# Worked example: the maximum shift of a host atom, defect formation energy and gap between filled and empty levels of point defects in crystals that contain cadmium

For 10 point defects in crystals that contain cadmium, the maximum shift of a host atom, defect formation energy and gap between filled and empty levels were computed with PBE. The program used was Quantum ESPRESSO. The table summarises the results.

| crystal | crystal structure | defect | max. shift of a host atom (Å) | defect formation energy (eV) | gap between filled and empty levels (eV) |
|---|---|---|---|---|---|
| Mg2Zn3CdO6 | Cm | Cd-on-Mg antisite (site 1 of 2), cell of 24 atoms | 0.2 | 3.530 | 0.655 |
| Cd4Te2SeS | P3m1 | Te vacancy (site 1 of 2), cell of 31 atoms | 0.8 | 2.295 | 0.472 |
| CdCl2 | – | Cl vacancy, sheet, cell of 35 atoms | 0.2 | 1.531 | 0.335 |
| Zn4CdHgTe6 | P3m1 | Hg-on-Te antisite (site 1 of 6), cell of 36 atoms | 0.3 | 2.707 | 0.000 |
| CdF2 | fluorite | F interstitial, cell of 25 atoms | 0.1 | 1.263 | 0.000 |
| ZnCdHgS3 | P3m1 | Cd-on-Hg antisite, cell of 24 atoms | 0.0 | -1.041 | 0.634 |
| Cd3Te2Se | P6_3mc | Se vacancy, cell of 35 atoms | 0.9 | 2.391 | 0.565 |
| ZnCdTeSe | R3m | Cd-on-Zn antisite, cell of 28 atoms | 0.2 | 0.155 | 0.568 |
| MgCdS2 | R-3m | S vacancy, cell of 27 atoms | 0.7 | 2.321 | 1.427 |
| HgCdTe2 | P-4m2 | Hg vacancy, cell of 31 atoms | 0.2 | 1.573 | 0.000 |

The maximum shift of a host atom ranges from 0.0 Å for the Cd-on-Hg antisite in ZnCdHgS3 to 0.9 Å for the Se vacancy in Cd3Te2Se. In most cases, a crystal whose defect formation energy is higher also has a maximum shift of a host atom that is larger. The trend does not hold for the Cd-on-Mg antisite in Mg2Zn3CdO6 and the Te vacancy in Cd4Te2SeS. Although the defect formation energy of the Cd-on-Mg antisite in Mg2Zn3CdO6 is higher (3.530 eV compared with 2.295 eV), its maximum shift of a host atom of 0.2 Å is smaller than the 0.8 Å of the Te vacancy in Cd4Te2SeS. Averaged over the 3 crystals that contain selenium, the maximum shift of a host atom comes to 0.6 Å, compared with 0.2 Å for the others.

Each defect is neutral, and its energy is taken relative to the pure elements, with which atoms are exchanged.